## Volume per atom, net spin moment per atom and formation energy of crystals that contain ruthenium

Calculations with PBE+U in VASP supplied the volume per atom, net spin moment per atom and formation energy shown for the 11 crystals that contain ruthenium in this table. Unlike the other columns, the mean atomic mass comes from the formula alone and not from the calculations.

| crystal | volume per atom (Å³) | mean atomic mass (u) | net moment per atom (μB) | formation energy (eV/atom) |
|---|---|---|---|---|
| Gd2AlRu (P6_3cm) | 22.80 | 110.6 | 3.678 | -0.362 |
| Gd5Be2Ru3 (I2_13) | 21.33 | 110.7 | 3.597 | -0.181 |
| Eu3Al2Ru6 (Im-3m) | 18.50 | 101.5 | 2.062 | 0.032 |
| EuZn3Ru8 (I4_1/amd) | 15.78 | 96.4 | 0.554 | 0.101 |
| Sr3FeRu2O9 (Cmcm) | 12.72 | 44.3 | 0.533 | -2.289 |
| Ca3MnRuO7 (I4mm) | 12.10 | 32.4 | 0.375 | -2.512 |
| Co2Ru2O7 (Fd-3m) | 10.97 | 39.3 | 0.287 | -1.277 |
| Sr5Co2RuO10 (I4/mmm) | 13.96 | 45.4 | 0.150 | -2.245 |
| Sr3CoRuO7 (I4mm) | 13.50 | 44.6 | 0.000 | -2.345 |
| GdRu4Sn6 (I-42m) | 21.55 | 115.8 | 0.000 | -0.295 |
| Gd2Ru3Ge5 (Ibam) | 18.08 | 98.1 | 0.000 | -0.606 |

The largest volume per atom in the set belongs to Gd2AlRu (22.80 Å³), and the smallest belongs to Co2Ru2O7 (10.97 Å³). There is a broad tendency for the volume per atom to follow the mean atomic mass, so that a higher mean atomic mass mostly comes with a larger volume per atom. Not every pair follows it, however. For Gd5Be2Ru3 the mean atomic mass is 110.7 u and for Gd2AlRu it is 110.6 u, so Gd5Be2Ru3 has the higher mean atomic mass, but its volume per atom of 21.33 Å³ is smaller than the 22.80 Å³ found for Gd2AlRu. The 5 crystals that contain oxygen have a mean volume per atom of 12.65 Å³, while the remaining ones average 19.67 Å³.